Results for films with (100) faces: band gap and electron affinity

For 10 films with (100) faces, the table gives the band gap and electron affinity, all calculated in VASP at the r2SCAN+D3(BJ) level. Before these calculations, all structures had been relaxed with PBE.

\begin{tabular}{lrrrr}
\hline
crystal & crystal structure & film & band gap (eV) & electron affinity (eV) \\
\hline
SiO2(100) & rutile & 6.4 Å & 5.276 & 3.881 \\
MgH2(100) & rutile & 11.3 Å & 3.871 & 2.525 \\
ZnCd2S3(100) & I-4m2 & 8.1 Å & 2.180 & 4.046 \\
AgInTe2(100) & P-42\_1m & 14.7 Å & 1.122 & 4.233 \\
BaCdSbF(100) & P4/nmm & 4.6 Å & 0.980 & 2.868 \\
In3SbP2(100) & I-4m2 & 8.8 Å & 0.900 & 4.026 \\
CdHg4Se5(100) & I-4m2 & 8.9 Å & 0.889 & 4.782 \\
In2SeS2(100) & C2 & 19.8 Å & 0.751 & 5.467 \\
Al3AsP2(100) & I-4m2 & 5.9 Å & 0.621 & 5.097 \\
CuSbS2(100) & Pnma & 9.2 Å & 0.436 & 4.210 \\
\hline
\end{tabular}

- The band gap and the electron affinity mostly move in opposite directions, so a larger band gap usually means a smaller electron affinity.
- ZnCd2S3(100) doesn't follow this tendency: its band gap is larger than that of BaCdSbF(100) (2.180 eV against 0.980 eV), yet its electron affinity is larger (4.046 eV against 2.868 eV).
- Among these, In2SeS2(100) has the largest electron affinity (5.467 eV) and MgH2(100) has the smallest electron affinity (2.525 eV).